# Crystals that contain zinc: Poisson's ratio, maximum zone-centre phonon frequency without LO shift, longitudinal speed of sound and shear modulus

Below, 9 crystals that contain zinc are compared by their Poisson's ratio, maximum zone-centre phonon frequency without LO shift, longitudinal speed of sound and shear modulus. Every entry is a calculated result, obtained with PBE in VASP.

| crystal | Poisson's ratio | max. phonon at Γ, no LO shift (cm⁻¹) | longitudinal speed of sound (km/s) | shear modulus (GPa) |
|---|---|---|---|---|
| Mg3ZnO4 (R-3m) | 0.25 | 634 | 8.09 | 95.23 |
| Mg3Zn2O5 (C2/m) | 0.26 | 541 | 7.59 | 89.41 |
| MgZnCd2Te4 (Cm) | 0.32 | 243 | 3.34 | 14.67 |
| CdZnS2 (Pmc2_1) | 0.33 | 307 | 4.58 | 23.20 |
| ZnHgS2 (P6_3mc) | 0.33 | 314 | 3.85 | 21.77 |
| Zn2Cd2HgS5 (R3m) | 0.34 | 317 | 4.12 | 20.59 |
| ZnO (P4_2/mnm) | 0.37 | 550 | 5.64 | 34.28 |
| Mg2ZnCdO4 (Amm2) | 0.37 | 575 | 5.77 | 29.47 |
| YZnAlPd (F-43m) | 0.43 | 208 | 4.14 | 14.15 |

The maximum zone-centre phonon frequency without LO shift ranges from 208 cm⁻¹ for YZnAlPd to 634 cm⁻¹ for Mg3ZnO4. A higher shear modulus usually goes together with a higher maximum zone-centre phonon frequency without LO shift in this table. The tendency does not hold for Mg3Zn2O5 and Mg2ZnCdO4: Mg3Zn2O5 has the higher shear modulus, 89.41 GPa against 29.47 GPa, but a lower maximum zone-centre phonon frequency without LO shift, 541 cm⁻¹ against 575 cm⁻¹. CdZnS2 and Zn2Cd2HgS5 likewise do not follow the tendency. With 23.20 GPa, CdZnS2 has a higher shear modulus than Zn2Cd2HgS5, which reaches 20.59 GPa. The maximum zone-centre phonon frequency without LO shift of CdZnS2 is nonetheless lower, at 307 cm⁻¹ against 317 cm⁻¹. A mean maximum zone-centre phonon frequency without LO shift of 575 cm⁻¹ is found for the 4 crystals that contain oxygen. The rest of the table gives a mean of 278 cm⁻¹.